Calculated here with LDA (VWN) in FLEUR: maximum atomic spin moments of 20 crystals that contain copper, one row per crystal. Structures were relaxed beforehand with PBE. The column for mean atomic mass is fixed by each formula and was not calculated.

```
crystal     structure  max. spin moment of an atom (μB)  mean atomic mass (u)
GdCuPb       P6_3/mmc                               6.9                142.67
NiCuPt2         P-6m2                               0.8                128.10
NiCuIr2         P-6m2                               0.0                126.67
CoCu2Pt          Cmmm                               1.8                 95.28
Cu2Ru3          P-3m1                               0.0                 86.06
LaMnCu           Imma                               2.8                 85.80
Co2Cu4PdPt       P4mm                               1.8                 84.19
MnCuSb          I-4m2                               3.9                 80.08
Co2NiCu4Pt       P4mm                               1.7                 78.23
CoCu2Ag          Cmmm                               1.5                 73.47
AlInCo2Cu2      P-6m2                               0.9                 64.46
MnCu5            P2/m                               3.2                 62.11
CoCu2       CdI2 type                               1.5                 62.01
CoCu           P4/nmm                               1.5                 61.24
Co2Cu          P4/mmm                               1.7                 60.47
Co2NiCu         P-6m2                               1.7                 60.03
Mn2ZnCu        P4/mmm                               3.1                 59.70
Fe2CoCu          P2/m                               2.5                 58.54
Al2CoCu2          R3m                               0.8                 48.00
Al2CoCu        P4/mmm                               0.0                 44.11
```

The 4 crystals that contain manganese have a mean maximum atomic spin moment of 3.2 μB, against 1.6 μB for the rest. Plotted against each other, maximum atomic spin moment and mean atomic mass scatter without a clear trend in this set.